**Table: lattice parameter a and lattice parameter b of crystals of space group Immm that contain nitrogen**

You'll find 8 crystals of space group Immm that contain nitrogen listed below together with their lattice parameter a and lattice parameter b, each calculated with PET-MAD-S 1.6 using UPET 0.3.1.

| crystal | a (Å) | b (Å) |
|---|---|---|
| Sc5In2N7 | 3.214 | 4.547 |
| Zr2NbCN2 | 3.235 | 4.530 |
| Hf2NbCN2 | 3.197 | 4.474 |
| Sc2GaN3 | 3.111 | 4.484 |
| HfTi2N3 | 3.074 | 4.358 |
| Ti4VCN4 | 3.004 | 4.221 |
| Zr4Hf3N7 | 3.231 | 4.566 |
| Ti2NbCN2 | 3.045 | 4.334 |

On the whole, crystals with a larger lattice parameter b also have a larger lattice parameter a, though not without exceptions. Sc5In2N7 goes against this: its lattice parameter b is larger than that of Zr2NbCN2 (4.547 Å against 4.530 Å), yet its lattice parameter a is smaller (3.214 Å against 3.235 Å). Along Ti2NbCN2 3.045 Å, Zr2NbCN2 3.235 Å, Hf2NbCN2 3.197 Å, where one element moves down its group, the lattice parameter a does not change in a single direction. The lattice parameter a ranges from 3.004 Å for Ti4VCN4 up to 3.235 Å for Zr2NbCN2.